Lattice parameter a and effective electron mass of crystals of space group P3m1 that contain sulfur: calculated values

The table lists the lattice parameter a and effective electron mass of 6 crystals of space group P3m1 that contain sulfur, calculated with PBE+D3(BJ) in GPAW 26.7.0.

| crystal | a (Å) | electron mass (mₑ) |
|---|---|---|
| WMoTeS3 | 3.23 | 0.57 |
| Mo4Te2Se5S | 3.31 | 0.62 |
| SiSnS4 | 3.46 | 0.44 |
| ZrSn2SeS5 | 3.68 | 0.62 |
| Ga2In2Se3S | 3.85 | 0.10 |
| GaIn5Se5S | 3.96 | 0.07 |

The calculations placed GaIn5Se5S at the top of the range in lattice parameter a, with 3.96 Å, and WMoTeS3 at the bottom, with 3.23 Å. A larger effective electron mass was, as a rule, accompanied by a smaller lattice parameter a. The comparison of ZrSn2SeS5 with WMoTeS3 ran counter to this: an effective electron mass of 0.62 mₑ against 0.57 mₑ came with a lattice parameter a of 3.68 Å against 3.23 Å, so the lattice parameter a of ZrSn2SeS5 was larger.

These results did not indicate whether all listed crystals are accessible in practice, and some of them have been described only on paper.